The table below lists the band gap and lattice parameter a of 6 crystals of space group R-3m, as calculated with r2SCAN+rVV10 in the unnamed plane-wave code. Unlike the other columns, the mean atomic mass is not calculated but obtained from the formula of each crystal.

```
crystal   band gap (eV)  mean atomic mass (u)  a (Å)
NiCl2              2.21                    43  3.449
CoCl2              1.51                    43  3.525
As                 0.00                    75  3.759
Sb                 0.00                   122  4.329
Bi2Te2Se           0.51                   150  4.304
PbI2               2.59                   154  4.559
```

In most cases, the crystals whose mean atomic mass is higher are also those whose lattice parameter a is larger. Consider, as a counterexample, Bi2Te2Se and Sb. The mean atomic mass is 150 u for Bi2Te2Se and 122 u for Sb, whereas the lattice parameter a is 4.304 Å and 4.329 Å, so the lattice parameter a of Bi2Te2Se is smaller despite its higher mean atomic mass. The lattice parameter a ranges from 3.449 Å for NiCl2 to 4.559 Å for PbI2.